### Results for electron affinity and band gap of films with (110) faces

For 10 films with (110) faces, the electron affinity and band gap were calculated with WC using PySCF, and the values are given below. The structures used here had been relaxed beforehand with PBE.

```
crystal        crystal structure                     film  electron affinity (eV)  band gap (eV)
In3SbP2(110)                   –  13 Å, Sb at the surface                    3.97           0.32
InAs(110)            zinc blende                    6.6 Å                    4.49           0.45
PbTe(110)              rock salt                    9.3 Å                    3.92           0.92
InP(110)                       –   13 Å, P at the surface                    4.30           0.95
Zn3TeSe2(110)                  –  12 Å, Te at the surface                    3.77           1.29
Zn3Se2S(110)                   –   12 Å, S at the surface                    4.11           1.51
ZnSe(110)                      –  12 Å, Se at the surface                    4.01           1.58
BN(110)              zinc blende                    6.4 Å                    4.53           2.15
CsKSnCl6(110)              F-43m                    3.7 Å                    4.11           2.89
Li2S(110)           antifluorite                    6.1 Å                    2.15           3.21
```

In this set, the electron affinity and the band gap appear to be unrelated. The band gap ranges from 0.32 eV for In3SbP2(110) to 3.21 eV for Li2S(110). For InAs(110) and BN(110), the electron affinities of 4.49 eV and 4.53 eV are close, whereas the band gaps, 0.45 eV and 2.15 eV, are not.